In the table, 13 films with (11-20) faces appear with their work function and density of states near the Fermi level. Each value was calculated with r2SCAN in the unnamed plane-wave code. The structures used here had first been relaxed with a different method, PBEsol.

| crystal | crystal structure | film | work function (eV) | DOS within 0.2 eV of the Fermi level (states/eV per atom) |
|---|---|---|---|---|
| ZrWC2(11-20) | P-6m2 | 9.1 Å | 3.390 | 0.53 |
| Y2Sc2Si3(11-20) | P-6m2 | 7.1 Å | 3.825 | 0.72 |
| W2CO(11-20) | P3m1 | 5.9 Å | 4.196 | 0.37 |
| ZnAl3C3(11-20) | R3m | 5.1 Å | 4.202 | 0.16 |
| CoCu2Ag(11-20) | P-6m2 | 3.9 Å | 4.339 | 0.40 |
| FeCo2(11-20) | P-6m2 | 4.9 Å | 4.367 | 0.88 |
| Al3Cu4(11-20) | R-3m | 4.0 Å | 4.422 | 0.33 |
| FeCo5(11-20) | P-6m2 | 6.1 Å | 4.429 | 0.76 |
| TaSiC2(11-20) | R3m | 4.8 Å | 4.441 | 0.24 |
| CoNiPd(11-20) | P3m1 | 6.5 Å | 4.455 | 0.74 |
| Ni2AsP(11-20) | P-6m2 | 5.2 Å | 5.039 | 0.61 |
| CoNiSi4(11-20) | R-3m | 9.4 Å | 5.080 | 0.36 |
| PdSe(11-20) | NiAs type | 7.6 Å | 5.130 | 0.55 |

In this table, the work function and the density of states near the Fermi level showed no clear relation to each other.